## Table of formation energy and volume per atom for crystals that contain selenium

The table below lists the formation energy and volume per atom of 9 crystals that contain selenium, all calculated with rev-vdW-DF2 in VASP.

```
crystal     structure  formation energy (eV/atom)  volume per atom (Å³)
HfPtSe2S2          Cm                     -0.9156                 21.76
SiSnSe2F2      Pmn2_1                     -1.3158                 22.56
GeSnSe2S2        P3m1                     -0.2910                 22.96
Hf2Se3S          P3m1                     -1.4419                 24.11
PtSn4Se8S2       P3m1                     -0.3597                 24.35
TaNbTe2Se2       P3m1                     -0.5952                 24.58
ZrSnSe4          P2/m                     -0.7954                 25.92
GeSnSe2        P4/nmm                     -0.1656                 26.02
Sb4Te5Se           Cm                     -0.1078                 31.58
```

Of all the crystals here, HfPtSe2S2 has the smallest volume per atom, 21.76 Å³, and Sb4Te5Se the largest, 31.58 Å³. Formation energy and volume per atom tend to move together here. The crystals with a higher formation energy mostly show a larger volume per atom.

This does not hold for GeSnSe2S2 and ZrSnSe4, though: the formation energy of GeSnSe2S2 is higher (-0.2910 eV/atom compared with -0.7954 eV/atom), yet its volume per atom is smaller than that of ZrSnSe4 (22.96 Å³ compared with 25.92 Å³). The same thing happens with HfPtSe2S2 and Hf2Se3S. With -0.9156 eV/atom, HfPtSe2S2 has the higher formation energy (against -1.4419 eV/atom for Hf2Se3S), but its volume per atom is smaller: 21.76 Å³ against 24.11 Å³. The 4 crystals that contain sulfur have a mean volume per atom of 23.30 Å³, the others one of 26.13 Å³.